# Longitudinal speed of sound, Debye temperature and minimum optical phonon frequency for crystals of four elements

Listed here are 10 crystals of four elements with their longitudinal speed of sound, Debye temperature and minimum optical phonon frequency. All values were calculated with PET-OMat-S in UPET.

```
crystal      structure  longitudinal speed of sound (km/s)  elastic Debye temperature (K)  min. optical phonon at Γ (cm⁻¹)
TiTaAlCo          Pmmm                                4.97                            325                              127
TaNbAl12W2        Pmmm                                6.03                            457                               77
Sn6Te3Se2S        C2/m                                3.46                            196                              -47
PtGeTeS            R3m                                3.47                            208                               76
LiSnBO4            I-4                                5.66                            465                              187
MgTi4CoO8        F-43m                                7.24                            559                              151
Al3GaB2N6         P31m                               10.23                            939                              202
Hf2MnZnO6           R3                                5.11                            346                              101
Cs2ZrNi3F12       R-3m                                4.33                            318                               34
Ga2InSbAs2        Imm2                                4.06                            253                               50
```

For minimum optical phonon frequency, the extremes are Al3GaB2N6 with 202 cm⁻¹ and Sn6Te3Se2S with -47 cm⁻¹. Crystals with a higher Debye temperature mostly have a higher minimum optical phonon frequency as well. For TaNbAl12W2 and TiTaAlCo, the tendency is reversed. Although TaNbAl12W2 has the higher Debye temperature (457 K against 325 K), its minimum optical phonon frequency of 77 cm⁻¹ is lower than that of TiTaAlCo, 127 cm⁻¹. Averaged over the 3 crystals that contain oxygen, the minimum optical phonon frequency is 146 cm⁻¹, compared with 74 cm⁻¹ for the rest. A close match in Debye temperature does not mean a close match in minimum optical phonon frequency: TaNbAl12W2 and LiSnBO4 have 457 K and 465 K, but 77 cm⁻¹ and 187 cm⁻¹.

Negative entries in this table stand for imaginary frequencies. A structure with such a mode is not stable in the form shown.